The table below lists densities of states at the Fermi level for 7 crystals that contain sulfur. These are calculated values, obtained with PBE+D3(BJ) using GPAW 26.7.0. Keep in mind that the average atomic mass is simply worked out from the formula and involves no calculation of the crystal.

| crystal | mean atomic mass (u) | DOS at the Fermi level (states/eV per atom) |
|---|---|---|
| CdGeS2 (I4/mcm) | 62 | 0.4 |
| TiS2 (CdI2 type) | 37 | 0.2 |
| TaS2 (P6_3/mmc) | 82 | 0.8 |
| VSeS (P-3m1) | 54 | 0.3 |
| VMoSe3S (P3m1) | 69 | 0.2 |
| TiMoSe2S2 (P3m1) | 61 | 0.2 |
| IrS2 (CdI2 type) | 85 | 0.5 |

Crystals with a higher density of states at the Fermi level tend to have a higher mean atomic mass as well, though this is a tendency rather than a strict rule. VSeS and VMoSe3S are a case where the trend breaks. Although VSeS has the higher density of states at the Fermi level, at 0.3 states/eV per atom versus 0.2 states/eV per atom, its mean atomic mass is lower, at 54 u versus 69 u. Among the crystals, 3 contain selenium. Their average density of states at the Fermi level is 0.2 states/eV per atom, against 0.5 states/eV per atom for the rest of the table.